Crystals that contain tin: volume per atom and formation energy

Each row of the table belongs to one of 11 crystals that contain tin and gives volume per atom and formation energy, calculated with PET-MAD-S 1.6 in UPET 0.3.1.

| crystal | structure | volume per atom (Å³) | formation energy (eV/atom) |
|---|---|---|---|
| GeSn2Pb | P3m1 | 33.7 | 0.125 |
| Cs4SnPbCl12 | P4/mmm | 32.2 | -1.721 |
| Si5Ge8Sn3 | Pmm2 | 24.0 | 0.057 |
| CdCu2SnSe2S2 | P1 | 22.8 | -0.487 |
| GeSnPb3C3 | Pm | 21.3 | 1.130 |
| La2SnS2N2 | P-6m2 | 20.5 | -1.015 |
| Cu3Au2PdSn6 | R3 | 20.4 | -0.118 |
| Cu2ZnSnS4 | I-4 | 19.9 | -0.603 |
| SnC | R-3m | 16.5 | 0.762 |
| Si8GeSnC10 | Pm | 11.1 | -0.096 |
| Li2SnF6 | P-31m | 10.6 | -3.005 |

Of the crystals in the table, GeSn2Pb has the largest volume per atom, 33.7 Å³, and Li2SnF6 the smallest volume per atom, 10.6 Å³. Here, knowing the formation energy of a crystal says little about its volume per atom. Taking the 3 crystals that contain lead as one group, their mean volume per atom is 29.1 Å³, against 18.2 Å³ for the rest.